**Crystals of space group P6_3/mmc that contain chlorine: volume per atom, lattice parameter c and density**

For 10 crystals of space group P6_3/mmc that contain chlorine, the volume per atom, lattice parameter c and density were calculated with PBE using CP2K. The results are given in the table. The column of mean atomic masses follows from the formulas and requires no calculation of the crystals.

| crystal | volume per atom (Å³) | c (Å) | density (g/cm³) | mean atomic mass (u) |
|---|---|---|---|---|
| AuCl | 30.3 | 7.53 | 6.375 | 116.2 |
| CsScCl3 | 30.6 | 6.00 | 3.082 | 56.8 |
| CsMgCl3 | 30.7 | 6.37 | 2.851 | 52.7 |
| PbClF | 22.0 | 8.32 | 6.580 | 87.2 |
| LiNbCl3 | 29.0 | 5.38 | 2.365 | 41.2 |
| CsCoCl3 | 28.5 | 5.95 | 3.477 | 59.6 |
| AgCl | 26.7 | 5.92 | 4.450 | 71.7 |
| CsCuCl3 | 28.7 | 6.06 | 3.504 | 60.6 |
| CsInCl3 | 34.8 | 6.91 | 3.379 | 70.8 |
| NaCl | 28.7 | 5.70 | 1.692 | 29.2 |

- Of the crystals in the table, PbClF has the largest lattice parameter c (8.32 Å) and LiNbCl3 the smallest lattice parameter c (5.38 Å).
- A higher mean atomic mass is mostly accompanied by a larger lattice parameter c in this table.
- An exception is AgCl: its mean atomic mass is higher than that of CsMgCl3 (71.7 u against 52.7 u), yet its lattice parameter c is smaller (5.92 Å against 6.37 Å).